Calculated volume per atom and maximum zone-centre phonon frequency without LO shift are given below for 17 crystals that contain scandium. All values were obtained with r2SCAN using the unnamed plane-wave code.

| crystal | structure | volume per atom (Å³) | max. phonon at Γ, no LO shift (cm⁻¹) |
|---|---|---|---|
| LuScAs2O8 | I-4m2 | 12.1 | 914.6 |
| Y2ScAlO6 | P-6m2 | 12.7 | 847.7 |
| ScAlO3 | Cm | 10.7 | 812.6 |
| Ba2ScTaO6 | P4/mmm | 14.0 | 753.9 |
| Sc2AlN3 | R3 | 12.4 | 710.1 |
| LiScO2 | P4_12_12 | 12.9 | 703.6 |
| Sc4AlInN6 | C2/m | 11.1 | 695.4 |
| La2ScInO6 | R-3 | 13.7 | 675.1 |
| Sc5InN6 | P-3m1 | 11.6 | 661.8 |
| ScInN2 | Pmn2_1 | 15.0 | 626.2 |
| Sc3GaIn2N6 | R3 | 14.1 | 625.8 |
| Sc3In2N5 | Immm | 11.9 | 614.4 |
| LaSc2S4Cl | P4/mmm | 28.7 | 339.9 |
| NaSc2CuTe4 | P4/mmm | 25.7 | 250.4 |
| NaScZn4As4 | P2/m | 19.5 | 231.1 |
| ScHfCu2 | P4/mmm | 16.9 | 220.2 |
| ScCd | CsCl type | 21.8 | 175.3 |

The maximum zone-centre phonon frequency without LO shift is highest for LuScAs2O8, at 914.6 cm⁻¹, and lowest for ScCd, at 175.3 cm⁻¹. On the whole, the volume per atom tends to be smaller where the maximum zone-centre phonon frequency without LO shift is higher. Ba2ScTaO6 does not follow this pattern: its maximum zone-centre phonon frequency without LO shift is higher than that of Sc3In2N5 (753.9 cm⁻¹ against 614.4 cm⁻¹), yet its volume per atom is larger (14.0 Å³ against 11.9 Å³). Likewise, Y2ScAlO6 has a higher maximum zone-centre phonon frequency without LO shift than Sc4AlInN6 (847.7 cm⁻¹ and 695.4 cm⁻¹ respectively), although its volume per atom, 12.7 Å³, is larger than the 11.1 Å³ found for Sc4AlInN6. The 6 crystals that contain oxygen have a mean maximum zone-centre phonon frequency without LO shift of 784.6 cm⁻¹. For the remainder the mean is 468.2 cm⁻¹.